For 15 point defects in crystals that contain oxygen, we calculated the defect formation energy, maximum shift of a host atom and outward shift of the neighbours with PBE, running VASP. Here is what came out.

```
crystal    crystal structure                                             defect  defect formation energy (eV)  max. shift of a host atom (Å)  mean outward shift of neighbours (Å)
WO3                ReO3 type                        W vacancy, cell of 31 atoms                        18.067                          0.027                                 0.027
SrTiO3                I4/mcm                       Sr vacancy, cell of 29 atoms                         8.383                          0.208                                 0.045
TiZn2O4               P4_122                Zn-on-Ti antisite, cell of 28 atoms                         8.022                          0.140                                 0.095
HfO2                  Pca2_1                       Hf vacancy, cell of 23 atoms                         5.486                          0.805                                 0.254
Sr2ZrSnO6               I4/m                Zr-on-Sr antisite, cell of 30 atoms                         4.303                          0.388                                -0.193
Bi2SeO2               I4/mmm                       Bi vacancy, cell of 24 atoms                         4.094                          0.178                                 0.177
Mg5CdO6                 C2/m  Cd-on-Mg antisite (site 2 of 3), cell of 36 atoms                         3.907                          0.174                                 0.124
Hf2SiGeO8                I-4         O vacancy (next to 1 Ge), cell of 23 atoms                         3.793                          0.345                                -0.343
Mg2ZnCdO4               P4mm                       Zn vacancy, cell of 31 atoms                         3.408                          0.199                                 0.173
CdNiO2                  R-3m                        O vacancy, cell of 31 atoms                         2.559                          0.115                                -0.061
BaTiO3                  P4mm                Ti-on-Ba antisite, cell of 30 atoms                         2.304                          0.217                                -0.041
GaInO3                   R3c                In-on-Ga antisite, cell of 40 atoms                         0.856                          0.149                                 0.115
ZrHfO4                I4_1/a                Zr-on-Hf antisite, cell of 24 atoms                         0.276                          0.016                                 0.015
Sr2CuO3                 Immm                Sr-on-Cu antisite, cell of 30 atoms                        -1.016                          0.254                                 0.195
AlIn3O6                   R3  Al-on-In antisite (site 2 of 3), cell of 40 atoms                        -3.045                          0.246                                -0.182
```

Knowing the outward shift of the neighbours of a crystal in this table tells us little about its defect formation energy.